The table lists the longitudinal speed of sound, Poisson's ratio and transverse speed of sound of 11 crystals of four elements. All values were calculated with MACE-MPA-0 in MACE 0.3.16.

| crystal | structure | longitudinal speed of sound (km/s) | Poisson's ratio | transverse speed of sound (km/s) |
|---|---|---|---|---|
| V5Ni4Pt4Ge3 | Pm | 4.45 | 0.376 | 1.981 |
| Hf2TiTaO8 | Pm | 5.01 | 0.338 | 2.479 |
| ZnCdHgTe3 | P3m1 | 3.03 | 0.329 | 1.530 |
| Fe3Ni5PdPt3 | Pmmm | 5.15 | 0.316 | 2.672 |
| YScGa2O6 | P2_1/c | 6.57 | 0.311 | 3.442 |
| Sr2HfPbO6 | C2/m | 5.55 | 0.298 | 2.977 |
| MnFeNi5Pt | Imma | 5.71 | 0.290 | 3.107 |
| ScGaInSb3 | I4mm | 3.52 | 0.288 | 1.922 |
| KBa2Ta3O9 | P-3m1 | 5.90 | 0.283 | 3.243 |
| Y5ScAs3Te3 | Cm | 4.59 | 0.247 | 2.660 |
| YScInN3 | Pm | 6.83 | 0.245 | 3.968 |

- As a rule, the transverse speed of sound is higher where the longitudinal speed of sound is higher. The rule is not strict.
- Not every pair fits. For Hf2TiTaO8 the longitudinal speed of sound is 5.01 km/s and the transverse speed of sound is 2.479 km/s. For Y5ScAs3Te3 they are 4.59 km/s and 2.660 km/s. The transverse speed of sound of Hf2TiTaO8 is lower, although its longitudinal speed of sound is higher.
- The highest longitudinal speed of sound belongs to YScInN3, at 6.83 km/s. The lowest longitudinal speed of sound belongs to ZnCdHgTe3, at 3.03 km/s.
- Crystals that contain yttrium: 3 entries, mean longitudinal speed of sound 6.00 km/s. All others: mean longitudinal speed of sound 4.79 km/s.